Calculations with rVV10, performed in Quantum ESPRESSO, yield the band gaps of the 6 crystals of two elements listed below. Before these calculations, the structures were relaxed with PBE. Mean atomic masses are included for reference. They are fixed by the formula and are not calculated quantities.

| crystal | band gap (eV) | mean atomic mass (u) |
|---|---|---|
| Si3Ge (R3m) | 0.596 | 39 |
| SiGe (P6_3mc) | 0.260 | 50 |
| ZrN (rock salt) | 0.000 | 53 |
| NbV (Cmmm) | 0.000 | 72 |
| HfS2 (I4_1/amd) | 0.702 | 81 |
| Cu2Te (C2/c) | 0.212 | 85 |

For the crystals in the table, the band gap does not follow the mean atomic mass in any evident way.